## Band gaps of crystals that contain barium

For 15 crystals that contain barium we have calculated the band gaps with G0W0@LDA, using ABINIT, and the results are collected in the following table. Before these calculations were made, the structures were relaxed with PBE, a different method. Unlike the other columns, the mean atomic mass is not calculated but follows from the formula alone.

```
crystal,structure,mean atomic mass (u),band gap (eV)
BaMg2Bi2,P-3m1,120.78,0.92
BaPbO2,P4/mmm,94.13,1.34
BaMg2Sb2,P-3m1,85.89,1.37
BaS,P6_3/mmc,84.70,3.99
BaS,rock salt,84.70,3.65
BaS,CsCl type,84.70,2.81
BaS,NiAs type,84.70,3.81
BaSrO2,P4/mmm,64.24,4.04
BaF2,fluorite,58.44,9.82
BaHCl,P4/nmm,57.93,5.41
BaZrO3,cubic perovskite,55.31,4.73
BaC2,I4/mmm,53.78,3.54
BaMg2P2,P-3m1,49.58,1.95
BaTiO3,Amm2,46.64,4.11
BaLiF3,cubic perovskite,40.25,10.16
```

The mean atomic mass tends to run against the band gap. Crystals whose band gap is larger mostly show a lower mean atomic mass, though not in every case. The tendency does not hold for BaS (P6_3/mmc) and BaMg2P2. Here the crystal with the larger band gap, BaS (P6_3/mmc) (3.99 eV against 1.95 eV), has the higher mean atomic mass: 84.70 u against 49.58 u.